**Densities of states near the Fermi level of crystals that contain arsenic**

For 18 crystals that contain arsenic, the densities of states near the Fermi level were calculated with LDA using GPAW 26.7.0, and the results are collected in the table. The crystal structures had been relaxed beforehand with r2SCAN. Unlike the other columns, the mean atomic mass did not come from the calculations. It followed directly from the formula.

\begin{tabular}{lrrr}
\hline
crystal & structure & DOS within 0.2 eV of the Fermi level (states/eV per atom) & mean atomic mass (u) \\
\hline
AgBi3As2Te2 & P-4m2 & 0.36 & 142 \\
SrPd2BiAs & I4mm & 0.43 & 117 \\
Ce2GaSb4As & I4mm & 1.14 & 114 \\
SrPd2SbAs & I4mm & 0.40 & 99 \\
BeSn2PbAs4 & I-4 & 0.51 & 94 \\
SrPd2GeAs & I4mm & 0.50 & 90 \\
RuAs & Pnma & 0.75 & 88 \\
SrPd2AsP & I4mm & 0.40 & 81 \\
InBSbAs & Pm & 0.32 & 81 \\
ZnGeAs2 & R3m & 0.17 & 72 \\
Nb4AsP3 & Pmm2 & 0.16 & 67 \\
GaIn3AsN3 & Pm & 0.12 & 66 \\
Co2As & P4/nmm & 1.36 & 64 \\
Ga2InAsN2 & Cm & 0.04 & 60 \\
CaCuAs & P4/nmm & 0.10 & 60 \\
Zn6AsP3 & R-3m & 0.18 & 56 \\
Al3AsN2 & I-4m2 & 0.08 & 31 \\
AlB3As2N2 & P3m1 & 0.03 & 30 \\
\hline
\end{tabular}

A higher density of states near the Fermi level tended to go with a higher mean atomic mass in this set. Against this tendency, Co2As had a higher density of states near the Fermi level than AgBi3As2Te2 (1.36 states/eV per atom against 0.36 states/eV per atom) but a mean atomic mass that was lower (64 u against 142 u). Among the crystals in the table, 4 contain nitrogen. Their mean density of states near the Fermi level came to 0.07 states/eV per atom, while the remaining crystals averaged 0.48 states/eV per atom.